**Table: elastic constant C13 and longitudinal speed of sound of crystals that contain potassium**

The table below lists the elastic constant C13 and longitudinal speed of sound of 10 crystals that contain potassium, calculated with PET-OMat-S in UPET. The mean atomic mass is determined by the formula and does not depend on the calculations. Calculations of this kind do not tell us whether all of these crystals can actually be made, and some of them exist only on paper.

| crystal | structure | mean atomic mass (u) | C13 (GPa) | longitudinal speed of sound (km/s) |
|---|---|---|---|---|
| K2IrMoO6 | P4/mmm | 46.24 | 67 | 6.86 |
| KIrS2 | P-3m1 | 73.86 | 36 | 4.55 |
| K4CdAsP | R3m | 53.53 | 8 | 3.29 |
| K3Bi2SbO9 | P4/mmm | 53.40 | 9 | 5.51 |
| KPb2Br5 | I4/mcm | 106.63 | 6 | 2.11 |
| K2LiFeH6 | P4/mmm | 14.70 | 15 | 5.69 |
| K4SeS | R-3m | 44.57 | 13 | 3.77 |
| K3Cd2Cl7 | I4/mmm | 49.19 | 14 | 3.61 |
| K2OsMoO6 | P4/mmm | 46.04 | 75 | 7.12 |
| K2NbBiO6 | P4/mmm | 47.61 | 23 | 6.41 |

Crystals with a higher elastic constant C13 tend to have a higher longitudinal speed of sound as well, although the trend is not perfect. The trend does not hold everywhere. Compare KIrS2 and K2LiFeH6, with an elastic constant C13 of 36 GPa and 15 GPa respectively. Although KIrS2 has the higher elastic constant C13, its longitudinal speed of sound of 4.55 km/s is lower than the 5.69 km/s found for K2LiFeH6. Averaged over the 4 crystals that contain oxygen, the longitudinal speed of sound is 6.47 km/s. The remaining crystals average 3.84 km/s.